## Comparing crystals that contain tantalum by Poisson's ratio, Debye temperature and volume per atom

The following table holds results for 14 crystals that contain tantalum, namely their Poisson's ratio, Debye temperature and volume per atom. These were computed with PET-OMat-S in UPET 0.3.1.

<table>
<tr><th>crystal</th><th>Poisson's ratio</th><th>elastic Debye temperature (K)</th><th>volume per atom (Å³)</th></tr>
<tr><td>TaNb3 (Fm-3m)</td><td>0.47</td><td>131.4</td><td>18.29</td></tr>
<tr><td>TaAl2Ni (I4/mmm)</td><td>0.41</td><td>251.1</td><td>14.85</td></tr>
<tr><td>TaNb2 (cubic Laves)</td><td>0.41</td><td>230.9</td><td>18.90</td></tr>
<tr><td>TaNb2W5 (I4/mmm)</td><td>0.35</td><td>299.4</td><td>16.85</td></tr>
<tr><td>TaAlRhRu (P4mm)</td><td>0.35</td><td>339.3</td><td>14.84</td></tr>
<tr><td>Ti2TaNiPd2Ge3 (Amm2)</td><td>0.34</td><td>336.8</td><td>15.31</td></tr>
<tr><td>TiTaAl2Co4 (P4/mmm)</td><td>0.33</td><td>405.6</td><td>12.67</td></tr>
<tr><td>TaNbC (P-3m1)</td><td>0.31</td><td>406.2</td><td>14.13</td></tr>
<tr><td>TaCo2Ru (P4/mmm)</td><td>0.28</td><td>430.0</td><td>12.98</td></tr>
<tr><td>Ta2NbPO10 (Cm)</td><td>0.27</td><td>477.6</td><td>11.92</td></tr>
<tr><td>Ta3VP4 (Pmm2)</td><td>0.24</td><td>466.7</td><td>15.34</td></tr>
<tr><td>TaVCN (Pmn2_1)</td><td>0.24</td><td>652.4</td><td>10.13</td></tr>
<tr><td>Ti4TaC5 (R-3m)</td><td>0.22</td><td>762.0</td><td>10.43</td></tr>
<tr><td>Ta2NbSi6 (C222)</td><td>0.21</td><td>545.6</td><td>14.73</td></tr>
</table>

Across most of the table, the crystals with a higher Poisson's ratio are the ones with a lower Debye temperature. Ti2TaNiPd2Ge3 and TaAlRhRu are one counterexample. The Poisson's ratio of TaAlRhRu (0.35) is higher than that of Ti2TaNiPd2Ge3 (0.34), but the Debye temperature of TaAlRhRu (339.3 K) is higher than that of Ti2TaNiPd2Ge3 (336.8 K). The 3 crystals that contain carbon have a mean Poisson's ratio of 0.26, against 0.33 for the rest. Looking at the Poisson's ratio column, TaNb3 comes out on top with 0.47 and Ta2NbSi6 at the bottom with 0.21. The calculations describe the crystals as given, but they do not establish that all of them can be made. Some have so far existed only on paper.